## Calculated gap between filled and empty levels, defect formation energy and outward shift of the neighbours of point defects in crystals that contain cadmium

For 6 point defects in crystals that contain cadmium, the gap between filled and empty levels, defect formation energy and outward shift of the neighbours listed here were calculated with r2SCAN, using VASP 6.6.1.

```
crystal,crystal structure,defect,gap between filled and empty levels (eV),defect formation energy (eV),mean outward shift of neighbours (Å)
Cd4Hg2Se3S3,Cm,"Se vacancy (next to 3 Cd and 1 Hg), cell of 23 atoms",1.30,2.1,-0.21
Cd4TeSeS2,Pm,"Se-on-Te antisite, cell of 32 atoms",0.83,-0.6,-0.14
CdPb4Te4S,R3m,"Te-on-Pb antisite (site 2 of 4), cell of 30 atoms",0.63,2.0,-0.01
In2CdSe4,I-4,"In-on-Cd antisite, cell of 35 atoms",0.00,0.9,0.00
ZnCd2HgTe4,P3m1,"Hg-on-Zn antisite, cell of 32 atoms",0.55,0.6,0.14
ZnCd5O6,P-3m1,"Cd vacancy (site 1 of 3), cell of 35 atoms",0.00,4.6,0.15
```

Where the gap between filled and empty levels is larger, the outward shift of the neighbours is usually smaller. Against this tendency, the Hg-on-Zn antisite in ZnCd2HgTe4 has a larger gap between filled and empty levels than the In-on-Cd antisite in In2CdSe4 (0.55 eV against 0.00 eV) but a larger outward shift of the neighbours (0.14 Å against 0.00 Å).

The energies listed are for neutral defects, with atoms exchanged with the pure elements.